This table gathers minimum direct gap and effective hole mass for 6 crystals of space group I-42m that contain oxygen. All of them came from PBEsol calculations run in SIESTA. The atomic positions and cells came from an earlier relaxation with PBE.

\begin{tabular}{lrr}
\hline
crystal & minimum direct gap (eV) & hole mass (mₑ) \\
\hline
SrCaHf2O6 & 4.079 & 1.01 \\
LaLuAl2O6 & 3.784 & 1.06 \\
NaLaZr2O6 & 3.595 & 1.25 \\
Hf3SnO8 & 3.593 & 1.50 \\
Hf3TiO8 & 3.472 & 1.58 \\
Zr3TiO8 & 3.392 & 1.62 \\
\hline
\end{tabular}

The largest effective hole mass belonged to Zr3TiO8 (1.62 mₑ), the smallest to SrCaHf2O6 (1.01 mₑ). The order by minimum direct gap was the precise reverse of the order by effective hole mass.